## Results for crystals of space group Pm: transverse speed of sound, bulk modulus and shear modulus

Each row of the table is one of 8 crystals of space group Pm. The columns give the transverse speed of sound, bulk modulus and shear modulus. All entries were obtained with PET-OMAD-S in UPET 0.3.1.

| crystal | transverse speed of sound (km/s) | bulk modulus (GPa) | shear modulus (GPa) |
|---|---|---|---|
| In3Ag3SnSb | 1.19 | 58.30 | 11.73 |
| Si4Ge6SnPb | 2.56 | 62.53 | 33.24 |
| Si7Ge | 4.18 | 83.32 | 48.04 |
| Al2Ga2P3N | 3.72 | 91.92 | 48.61 |
| Zr3HfSi3Ge | 3.40 | 133.81 | 84.12 |
| Hf5Pt3Si8 | 2.24 | 147.24 | 55.98 |
| TaNbP2 | 2.62 | 163.86 | 54.58 |
| Ga3AlN4 | 4.37 | 186.78 | 103.82 |

Sorted by shear modulus, the table starts with In3Ag3SnSb at 11.73 GPa. It ends with Ga3AlN4 at 103.82 GPa. Where the shear modulus is higher, the bulk modulus is mostly higher too. Compare Zr3HfSi3Ge with TaNbP2. Zr3HfSi3Ge has the higher shear modulus of the two, 84.12 GPa against 54.58 GPa. Its bulk modulus is still lower, 133.81 GPa against 163.86 GPa. This pair is an exception.